For 7 crystals of space group R-3m, the minimum direct gaps were calculated with PW91 using FLEUR. The results are collected in the following table. The crystal structures used in these calculations had previously been relaxed with PBEsol. The column for mean atomic mass is computed from the formula of each crystal and is independent of the method used.

```
crystal	mean atomic mass (u)	minimum direct gap (eV)
SnPbTe2	145.28	0.29
NaCoO2	28.48	1.10
K4HgP2	59.85	1.14
LiCoO2	24.47	1.19
Sc3AlN4	27.23	1.51
NaBiS2	74.02	1.63
NaInO2	42.45	2.17
```

The largest minimum direct gap in the table belongs to NaInO2 (2.17 eV), the smallest to SnPbTe2 (0.29 eV). No clear relation between the mean atomic mass and the minimum direct gap can be seen in this table. Among the crystals in the table, 3 contain sodium. Their mean minimum direct gap is 1.63 eV, while that of the rest is 1.03 eV.